# Comparing crystals of space group Pnnm by lattice parameter c and density

In this example, CP2K and LDA were used to calculate the lattice parameter c and density for 15 crystals of space group Pnnm, and the results are collected in the table below.

```
crystal  c (Å)  density (g/cm³)
InTe     4.394             6.83
CaBr2    4.247             3.66
InSe     4.102             6.51
CaCl2    4.095             2.38
InS      3.919             5.44
CdCl2    3.873             4.32
FeTe2    3.823             8.41
NiSb2    3.805             8.23
AlSe     3.767             3.48
CuSe2    3.705             6.59
FeSe2    3.528             7.53
FeSb2    3.124             8.65
FeB4     2.963             4.79
GaHO2    2.954             5.60
MnO2     2.803             5.49
```

Within this table, knowing the lattice parameter c of a crystal does not help to predict its density in any clear way. Among these crystals, FeSb2 has the highest density (8.65 g/cm³). The lowest value, 2.38 g/cm³, is found for CaCl2. Consider the series InS 5.44 g/cm³, InSe 6.51 g/cm³, InTe 6.83 g/cm³. From one crystal to the next, a single element is replaced by the one below it in the same group, and each time the density increases. The 4 crystals that contain iron have a mean density of 7.35 g/cm³. For the others, the mean is 5.32 g/cm³. Measured volumes are usually slightly larger than those from LDA, so the calculated densities are slightly too high.